Computed volume per atom, minimum optical phonon frequency, density of states near the Fermi level and maximum zone-centre phonon frequency without LO shift, crystals of two elements

Here we list 6 crystals of two elements together with their volume per atom, minimum optical phonon frequency, density of states near the Fermi level and maximum zone-centre phonon frequency without LO shift. The values are results of PBEsol calculations that we run in SIESTA.

<table>
<tr><th>crystal</th><th>volume per atom (Å³)</th><th>min. optical phonon at Γ (cm⁻¹)</th><th>DOS within 0.2 eV of the Fermi level (states/eV per atom)</th><th>max. phonon at Γ, no LO shift (cm⁻¹)</th></tr>
<tr><td>MgAl2 (CdI2 type)</td><td>18.119</td><td>136.28</td><td>0.359</td><td>289.7</td></tr>
<tr><td>Mg4Pd (Ccce)</td><td>21.850</td><td>34.86</td><td>0.371</td><td>275.2</td></tr>
<tr><td>TiH2 (fluorite)</td><td>7.012</td><td>1169.81</td><td>0.560</td><td>1313.2</td></tr>
<tr><td>NbS (NiAs type)</td><td>15.182</td><td>156.62</td><td>0.651</td><td>396.6</td></tr>
<tr><td>Al3W (I4/mmm)</td><td>14.973</td><td>187.95</td><td>0.705</td><td>380.8</td></tr>
<tr><td>V2Ni (antifluorite)</td><td>14.017</td><td>229.17</td><td>1.815</td><td>237.8</td></tr>
</table>

The volume per atom and the minimum optical phonon frequency put the crystals in strictly opposite orders. The table places Mg4Pd at one end of the volume per atom range, with 21.850 Å³, and TiH2 at the other, with 7.012 Å³.